Net spin moments per atom calculated for crystals that contain calcium

For 12 crystals that contain calcium, the net spin moments per atom were calculated with PBE, using SIESTA 5.4.2. The results are given in the table below. The calculations were performed on crystal structures previously relaxed with PBEsol. No calculation was needed for the mean atomic mass, since it follows from the formula.

| crystal | mean atomic mass (u) | net moment per atom (μB) |
|---|---|---|
| Ca6Ti2CoNiO12 (R32) | 29 | 0.227 |
| Ca2MnCuO6 (P4/mmm) | 29 | 0.230 |
| Ca6Ti2ZnCoO12 (R32) | 30 | 0.136 |
| SrCaTiMnO6 (Pmmm) | 33 | 0.300 |
| SrCaVO4 (I4mm) | 35 | 0.121 |
| CaRuO3 (Imma) | 38 | 0.365 |
| CaRuO3 (Pnma) | 38 | 0.332 |
| CaLaNi2O6 (Fm-3m) | 39 | 0.083 |
| CaHfFe2O6 (R32) | 43 | 0.592 |
| SrCaHfMnO6 (Pmmm) | 46 | 0.300 |
| CaFe4Sb12 (Im-3) | 101 | 0.116 |
| CaMnBi2 (I4/mmm) | 128 | 0.000 |

No consistent pattern links the net spin moment per atom to the mean atomic mass here. The largest net spin moment per atom in the table belongs to CaHfFe2O6 (0.592 μB), and the smallest belongs to CaMnBi2 (0.000 μB).